This table holds density of states near the Fermi level and net spin moment per atom for 14 crystals that contain titanium. The values come from LAK calculations in VASP 6.6.1. The structures were relaxed beforehand with r2SCAN.

```
crystal     structure  DOS within 0.2 eV of the Fermi level (states/eV per atom)  net moment per atom (μB)
Ti3Cu4         I4/mmm                                                       0.34                      0.06
Sc2TiInO6          R3                                                       0.37                      0.10
Ba2TiVO6       P4/mmm                                                       0.20                      0.10
TiNbO4          I-4m2                                                       0.42                      0.14
TiTaO4          I-4m2                                                       0.30                      0.14
TiVO4           I-4m2                                                       0.55                      0.17
TiIrO3            R3c                                                       0.52                      0.20
TiAlCu2        P4/mmm                                                       0.46                      0.23
Ti4CrN5          I4/m                                                       0.42                      0.24
TiAlAg2        P4/mmm                                                       0.48                      0.30
SrTiRu2O6      P4/mmm                                                       0.55                      0.32
La2TiFeO6       Fm-3m                                                       0.25                      0.40
TiTa2Cr2C5     I4/mmm                                                       0.35                      0.50
SrTiFe2O6      P4/mmm                                                       0.30                      0.96
```

Knowing the net spin moment per atom of a crystal in this table says little about its density of states near the Fermi level.